# Cadmium-doped crystals and their computed change in volume per atom and distance to the site's neighbours

The table below lists change in volume per atom and distance to the site's neighbours for 9 cadmium-doped crystals, all calculated with r2SCAN in the unnamed plane-wave code.

| crystal | crystal structure | defect | change in volume (%) | mean distance to neighbours (Å) |
|---|---|---|---|---|
| BaAl2O4 | P6_322 | Cd-doped, cell of 42 atoms | 2.6 | 2.0920 |
| MnB2 | P6/mmm | Cd-doped, cell of 24 atoms | 7.5 | 2.4291 |
| GaFe3 | Cu3Au type | Cd-doped, cell of 32 atoms | 1.7 | 2.6442 |
| LaPd2As2 | I4/mmm | Cd-doped, cell of 25 atoms | 2.1 | 2.7114 |
| AlAs | rock salt | Cd-doped, cell of 32 atoms | 1.4 | 2.7574 |
| ScAuSn | half-Heusler | Cd-doped, cell of 48 atoms | 0.6 | 2.8653 |
| NaLiAg2Cl4 | Pmm2 | Cd-doped, cell of 32 atoms | 2.7 | 2.8771 |
| In | bcc | Cd-doped, cell of 32 atoms | -0.4 | 3.2042 |
| TlBiTe2 | R-3m | Cd-doped, cell of 28 atoms | -2.3 | 3.2423 |

For the distance to the site's neighbours, the extremes are Cd-doped TlBiTe2 (3.2423 Å) and Cd-doped BaAl2O4 (2.0920 Å). If you compare crystals two at a time, the one with the larger change in volume per atom mostly has the smaller distance to the site's neighbours. The tendency does not hold for Cd-doped NaLiAg2Cl4 compared with Cd-doped GaFe3. Although the change in volume per atom of Cd-doped NaLiAg2Cl4 is larger, at 2.7 % against 1.7 %, its distance to the site's neighbours of 2.8771 Å is larger than the 2.6442 Å of Cd-doped GaFe3.